### Computed maximum zone-centre phonon frequency without LO shift and electronic permittivity for crystals that contain beryllium

Calculated values of the maximum zone-centre phonon frequency without LO shift and electronic permittivity are reported for 16 crystals that contain beryllium. The unnamed code was used throughout, with r2SCAN as the method. The mean atomic mass is included for reference and is derived from the chemical formula rather than from the calculations.

```
crystal      structure  max. phonon at Γ, no LO shift (cm⁻¹)  electronic relative permittivity  mean atomic mass (u)
MgBe2As2         P-3m1                                485.92                              9.39                 38.43
MgBe2P2          P-3m1                                529.54                              8.63                 20.86
BeAl2SiP4        I-42m                                543.95                              7.98                 26.87
Be2Cd2Te3Se         C2                                462.69                              7.14                 88.08
BeCd4Se5           I-4                                434.51                              6.38                 85.35
Zn4BeSe5           I-4                                455.92                              6.23                 66.54
Be2GaCuS4        I-42m                                557.48                              5.99                 34.94
BeCd3Se2S2        Cmm2                                461.35                              5.89                 71.04
Zn2BeSe2S         P3m1                                533.10                              5.83                 54.96
BeCd3S4          I-42m                                485.89                              5.43                 59.31
Mg3BeTe4         P-43m                                391.26                              5.43                 74.04
Zn3BeS4          P-43m                                489.94                              5.32                 41.67
Be4S3O           P-43m                                712.92                              4.79                 18.53
Li2BeSnS4          I-4                                509.43                              4.72                 33.73
MgBeC4            Cmmm                               2013.11                              4.66                 13.56
BeAl2SiN4        I-42m                                821.15                              4.27                 18.39
```

Among the crystals considered, MgBeC4 has the highest maximum zone-centre phonon frequency without LO shift, at 2013.11 cm⁻¹, while the lowest maximum zone-centre phonon frequency without LO shift, 391.26 cm⁻¹, is obtained for Mg3BeTe4. In most cases, the mean atomic mass is lower where the maximum zone-centre phonon frequency without LO shift is higher. This tendency does not hold for Be2GaCuS4 and MgBe2P2. Although Be2GaCuS4 has the higher maximum zone-centre phonon frequency without LO shift of the two (557.48 cm⁻¹ against 529.54 cm⁻¹), its mean atomic mass, 34.94 u, is higher than that of MgBe2P2, 20.86 u. Likewise, Be2Cd2Te3Se has a higher maximum zone-centre phonon frequency without LO shift than Zn4BeSe5 (462.69 cm⁻¹ and 455.92 cm⁻¹, respectively), yet the mean atomic mass of Be2Cd2Te3Se is higher (88.08 u compared with 66.54 u). For MgBe2P2 and Zn2BeSe2S, the maximum zone-centre phonon frequency without LO shift is practically identical, at 529.54 cm⁻¹ and 533.10 cm⁻¹, whereas the mean atomic mass differs markedly, at 20.86 u and 54.96 u.